The net spin moment per atom, layer spacing and mean nearest-neighbour distance shown here for 7 sheets that contain sulfur were not measured but calculated, with PBE+D3(BJ) as implemented in VASP.

```
crystal	form	net moment per atom (μB)	layer spacing (Å)	mean nearest-neighbour distance (Å)
Cr2SeS2	turned 180°, S over Cr	0.886	9.552	2.2465
NiPS3	2 layers	0.387	6.197	2.1215
VS2	parallel, S over V	0.293	5.788	2.3428
VCrS4	2 layers	0.272	5.610	2.3178
NbCrS4	2 layers	0.131	5.842	2.3378
VSnS4	2 layers	0.127	5.507	2.3923
CoSO	3 layers	0.115	4.547	2.0264
```

The net spin moment per atom was largest for Cr2SeS2, at 0.886 μB, and smallest for CoSO, at 0.115 μB. On the whole, the net spin moment per atom increased with the layer spacing, so that crystals with a larger layer spacing mostly had a larger net spin moment per atom. A comparison of NbCrS4 and VS2 gave a contrary result: NbCrS4 had a larger layer spacing (5.842 Å, against 5.788 Å for VS2), but its net spin moment per atom was smaller (0.131 μB, against 0.293 μB).